For 11 crystals of two elements, the band gaps were calculated with HSEsol using VASP. The results are collected in the following table. The crystal structures used in these calculations had previously been relaxed with LDA. The mean atomic mass is obtained from the composition and does not depend on the calculations.

```
crystal  structure  mean atomic mass (u)  band gap (eV)
SiO2         P2_13                  20.0            7.6
VO2         rutile                  27.6            0.0
HfO2      P4_2/mnm                  70.2            5.6
SnO2      P4_2/mnm                  50.2            2.9
SnO2         P2_13                  50.2            3.9
Si3Sn         P3m1                  50.7            0.4
MgH2        rutile                   8.8            4.7
SiO2      P4_12_12                  20.0            7.6
BP        wurtzite                  20.9            1.5
HfO2        P3_121                  70.2            6.0
WO3      ReO3 type                  58.0            1.6
```

With a mean atomic mass of 50.2 u, SnO2 (P2_13) is close to Si3Sn (50.7 u). Their band gaps, however, are clearly different: 3.9 eV for SnO2 (P2_13) and 0.4 eV for Si3Sn. For the crystals listed, the mean atomic mass gives no reliable indication of the band gap.